### Band gap and lattice parameter a of crystals with the antifluorite structure

The table lists band gap and lattice parameter a for 11 crystals with the antifluorite structure. All values were calculated with r2SCAN+rVV10 in VASP.

| crystal | band gap (eV) | a (Å) |
|---|---|---|
| Rb2S | 2.278 | 7.7170 |
| Na2Te | 2.634 | 7.2528 |
| In2Sn | 0.000 | 7.1335 |
| Hg2Sn | 0.000 | 6.9222 |
| Ag2Sn | 0.000 | 6.4354 |
| Al2Pd | 0.000 | 5.8901 |
| Cd2C | 0.000 | 5.8202 |
| Al2Ru | 0.000 | 5.8116 |
| Al2Cu | 0.000 | 5.7230 |
| Ag2O | 0.000 | 5.6770 |
| Cu2O | 0.000 | 5.0789 |

Rb2S has the largest lattice parameter a in the table, 7.7170 Å. Cu2O has the smallest lattice parameter a, 5.0789 Å. Crystals with a larger lattice parameter a tend to have a larger band gap. Rb2S and Na2Te go against this. Rb2S has the larger lattice parameter a (7.7170 Å against 7.2528 Å) but the smaller band gap (2.278 eV against 2.634 eV).